**Table of minimum direct gap and effective hole mass for crystals of three elements**

Below are the minimum direct gap and effective hole mass for 16 crystals of three elements. All values were calculated with revTPSS using VASP 6.6.1.

| crystal | minimum direct gap (eV) | hole mass (mₑ) |
|---|---|---|
| BiSbSe3 (Cc) | 0.7 | 0.557 |
| InAlSb2 (P-4m2) | 0.7 | 0.107 |
| Y2CdSe4 (P3m1) | 0.8 | 1.821 |
| CsMgBi (P4/nmm) | 0.7 | 0.405 |
| ScBN2 (P3m1) | 2.1 | 1.125 |
| GaIn3S6 (R3) | 0.8 | 0.669 |
| SnPb4Te5 (I4/mmm) | 0.5 | 0.135 |
| Si3CO8 (C2/m) | 3.1 | 1.441 |
| TiSi3O8 (C2/m) | 1.8 | 1.418 |
| Sr2SiO4 (I4/mmm) | 4.7 | 1.144 |
| Ga4InAs5 (I-4) | 0.4 | 0.067 |
| La2Sn2O7 (Fd-3m) | 2.9 | 1.037 |
| SiP2O7 (P6_3/m) | 6.2 | 1.859 |
| HfGeO4 (R-3m) | 2.1 | 0.952 |
| GaAlAs2 (R3m) | 1.2 | 0.171 |
| ZnCdTe2 (R3m) | 0.9 | 0.194 |

Looking at the minimum direct gap column, the largest value belongs to SiP2O7 (6.2 eV) and the smallest to Ga4InAs5 (0.4 eV). On the whole, the minimum direct gap is larger where the effective hole mass is larger. Against this tendency, Y2CdSe4 has a larger effective hole mass than La2Sn2O7 (1.821 mₑ against 1.037 mₑ) and still a smaller minimum direct gap (0.8 eV against 2.9 eV). Splitting the table, the 4 crystals that contain silicon give a mean minimum direct gap of 4.0 eV and the remaining ones 1.1 eV. The effective hole mass of ScBN2 (1.125 mₑ) is close to that of Sr2SiO4 (1.144 mₑ). Their minimum direct gap, however, differs clearly: 2.1 eV for ScBN2, 4.7 eV for Sr2SiO4.